### Table of band gaps: crystals that contain aluminium

This table holds the band gaps of 18 crystals that contain aluminium, calculated with PBEsol+D3(BJ) in GPAW. The geometries come from an earlier relaxation with PBE. The mean atomic mass in the table is not a calculated result. It follows from the formula.

| crystal | band gap (eV) | mean atomic mass (u) |
|---|---|---|
| Al2O3 (R-3c) | 5.77 | 20 |
| AlN (rock salt) | 4.36 | 20 |
| MgZnAl4O8 (F-43m) | 4.21 | 23 |
| Al7GaN8 (Pm) | 3.65 | 23 |
| Mg2Al2O5 (P-1) | 3.18 | 20 |
| AlGaO3 (C2/m) | 3.02 | 29 |
| AlGa2BN4 (Pm) | 2.77 | 29 |
| Al2S3 (R-3c) | 2.35 | 30 |
| Al2InN3 (Imm2) | 1.60 | 35 |
| AlIn3O6 (R3) | 1.50 | 47 |
| GaAlAs2 (P-4m2) | 0.83 | 62 |
| AlGa2BP4 (Pm) | 0.67 | 38 |
| AlInAs2 (R3m) | 0.30 | 73 |
| AlGa3In4Sb4As4 (R3m) | 0.00 | 93 |
| AlIn2Sb3 (P3m1) | 0.00 | 104 |
| AlGaIn2Se6 (R3) | 0.00 | 80 |
| AlGaIn2Sb2As2 (Pm) | 0.00 | 90 |
| AlInSbP (R3m) | 0.00 | 74 |

As a rule in this table, a larger band gap goes together with a lower mean atomic mass. MgZnAl4O8 and Mg2Al2O5 go against this. MgZnAl4O8 has the larger band gap of the two, 4.21 eV compared with 3.18 eV, but its mean atomic mass, 23 u, is higher than the 20 u of Mg2Al2O5. Among the entries, 8 crystals contain indium. Their mean band gap is 0.42 eV, while the others average 3.08 eV.

The band gaps are PBEsol+D3(BJ) values, and these are usually smaller than measured ones.